**A look at aluminium-doped crystals that contain indium through their change in volume per atom, distance to the site's neighbours and substitution energy**

What follows is a table of 7 aluminium-doped crystals that contain indium. For each, the change in volume per atom, distance to the site's neighbours and substitution energy come from calculations with PBE, carried out in the unnamed plane-wave code.

| crystal | crystal structure | defect | change in volume (%) | mean distance to neighbours (Å) | substitution energy (eV) |
|---|---|---|---|---|---|
| In | hcp | Al-doped, cell of 36 atoms | -1.01 | 3.31 | 0.5 |
| In2Ni3S2 | R-3m | Al-doped, cell of 28 atoms | -1.71 | 2.61 | 0.0 |
| GaIn2Sb2As | Cm | Al-doped, cell of 36 atoms | -0.02 | 2.65 | -0.1 |
| Ga3InSb2As2 | P3m1 | Al-doped, +1.6% biaxial strain in the (0001) plane, cell of 32 atoms | -0.05 | 2.63 | -0.2 |
| GaInAsN | I2_12_12_1 | Al-doped, cell of 32 atoms | -1.94 | 2.22 | -1.2 |
| InGaZnO4 | R3m | Al-doped, cell of 49 atoms | 0.04 | 1.83 | -3.2 |
| Zn2In2CdO6 | R3m | Al-doped, cell of 44 atoms | -0.70 | 1.83 | -3.7 |

Of all the crystals in the table, Al-doped In has the highest substitution energy, at 0.5 eV, and Al-doped Zn2In2CdO6 has the lowest, at -3.7 eV. The distance to the site's neighbours and the substitution energy are broadly linked, in that crystals with a larger distance to the site's neighbours mostly show a higher substitution energy. One exception is Al-doped GaIn2Sb2As. Its distance to the site's neighbours of 2.65 Å is larger than the 2.61 Å of Al-doped In2Ni3S2, but its substitution energy, at -0.1 eV, is lower than that of Al-doped In2Ni3S2, at 0.0 eV. These defects carry no charge, and their energies are calculated for atoms exchanged with the pure elements.